This entry collects the gap between filled and empty levels, substitution energy and change in volume per atom of 8 point defects in crystals that contain chlorine. All values come from PBEsol calculations run in GPAW.

| crystal | crystal structure | defect | gap between filled and empty levels (eV) | substitution energy (eV) | change in volume (%) |
|---|---|---|---|---|---|
| Cs3Sb2Cl9 | P321 | As-doped, cell of 28 atoms | 2.19 | 0.624 | -2.3 |
| Ca2AsCl | P3m1 | Se-doped, cell of 36 atoms | 0.00 | 1.792 | -0.1 |
| LiCl | Immm | Se-doped, +1.5% biaxial strain in the (110) plane, cell of 54 atoms | 0.12 | 3.531 | -0.1 |
| CuCl | zinc blende | Br-doped, cell of 32 atoms | 0.52 | 0.202 | 1.0 |
| CsCl | CsCl type | Se-doped, cell of 32 atoms | 0.00 | 3.433 | 1.1 |
| Cs2BrCl | P4/mmm | Te-doped, +1.2% biaxial strain in the (001) plane, cell of 32 atoms | 0.00 | 3.365 | 1.2 |
| Cs2LiInCl4 | P4mm | Te-doped, cell of 32 atoms | 0.00 | 3.836 | 1.3 |
| K3BaSe2Cl | P4/mmm | I-doped, cell of 28 atoms | 1.04 | 0.955 | 2.1 |

There is a broad tendency for the substitution energy to move opposite to the gap between filled and empty levels, so that a larger gap between filled and empty levels mostly comes with a lower substitution energy. Not every pair follows it, however. For Se-doped LiCl the gap between filled and empty levels is 0.12 eV and for Se-doped Ca2AsCl it is 0.00 eV, so Se-doped LiCl has the larger gap between filled and empty levels, but its substitution energy of 3.531 eV is higher than the 1.792 eV found for Se-doped Ca2AsCl. The defect energies are for neutral defects, where atoms are exchanged with the pure elements.